GPAW 26.7.0 calculations with GLLB-SC supplied the effective hole mass and effective electron mass of the 10 crystals that contain indium tabulated below. Relaxed structures served as input, obtained beforehand with PBE. The column of mean atomic masses is taken from the formulas and not from the calculations.

| crystal | mean atomic mass (u) | hole mass (mₑ) | electron mass (mₑ) |
|---|---|---|---|
| Al3InP4 (Cm) | 39.96 | 0.46 | 0.4 |
| In2SeS (Pmn2_1) | 85.17 | 0.78 | 0.4 |
| Al3InN4 (Pm) | 31.47 | 0.78 | 0.3 |
| Ca3In2N4 (C2/c) | 45.10 | 0.67 | 0.2 |
| InTlTe2 (I4/mcm) | 143.60 | 0.48 | 0.2 |
| AlGa6InP8 (Pm) | 50.50 | 0.26 | 0.2 |
| AlInCu2Se4 (P-3m1) | 73.10 | 0.62 | 0.2 |
| Al3InAs4 (P-43m) | 61.93 | 0.25 | 0.1 |
| GaInN2 (Pmn2_1) | 53.14 | 0.25 | 0.1 |
| InP (zinc blende) | 72.90 | 0.16 | 0.1 |

- Averaged over the 3 crystals that contain phosphorus, the effective hole mass is 0.29 mₑ, against 0.55 mₑ for the rest.
- In most cases, a crystal whose effective hole mass is larger also has a larger effective electron mass.
- Ca3In2N4 runs against this tendency: its effective hole mass of 0.67 mₑ is larger than that of Al3InP4 (0.46 mₑ), yet its effective electron mass, 0.2 mₑ, is smaller than the 0.4 mₑ of Al3InP4.